# Density, volume per atom and density of states near the Fermi level for crystals of four elements

We calculated the density, volume per atom and density of states near the Fermi level of 7 crystals of four elements with PBEsol, using GPAW 26.7.0, and the results are listed below. The mean atomic mass in the table is not a calculated result. It follows directly from the formula.

| crystal | structure | density (g/cm³) | mean atomic mass (u) | volume per atom (Å³) | DOS within 0.2 eV of the Fermi level (states/eV per atom) |
|---|---|---|---|---|---|
| Co3Ni3CuPt | P-4m2 | 11.321 | 76.44 | 11.2 | 1.1 |
| TiNbMo2N4 | Pmmm | 8.176 | 48.59 | 9.9 | 0.6 |
| GaGePbH | P3m1 | 7.932 | 87.64 | 18.3 | 0.1 |
| Al2NiCu4Ag | R3m | 7.821 | 59.34 | 12.6 | 0.3 |
| Ti3NbSi3Ge | Pm | 5.490 | 49.17 | 14.9 | 0.6 |
| MgSc6CdC2 | Fm-3m | 3.820 | 43.05 | 18.7 | 1.4 |
| Li5AlAgSn | R3m | 3.568 | 36.03 | 16.8 | 0.3 |

MgSc6CdC2 comes out on top in volume per atom, at 18.7 Å³, while TiNbMo2N4 sits at the bottom with 9.9 Å³. On the whole, a higher density goes with a smaller volume per atom in this table. Expect some exceptions.

An example that breaks the pattern: GaGePbH (density 7.932 g/cm³, volume per atom 18.3 Å³) and Ti3NbSi3Ge (density 5.490 g/cm³, volume per atom 14.9 Å³). Although the density of GaGePbH is higher, its volume per atom is larger. Density is mean atomic mass over volume per atom, so a larger volume per atom can be outweighed by heavier atoms. That is what happens for GaGePbH: its mean atomic mass is 87.64 u, against 49.17 u for Ti3NbSi3Ge, and this makes it the denser crystal. GaGePbH and Al2NiCu4Ag have nearly the same density (7.932 g/cm³ and 7.821 g/cm³), but their volume per atom differs clearly: 18.3 Å³ against 12.6 Å³.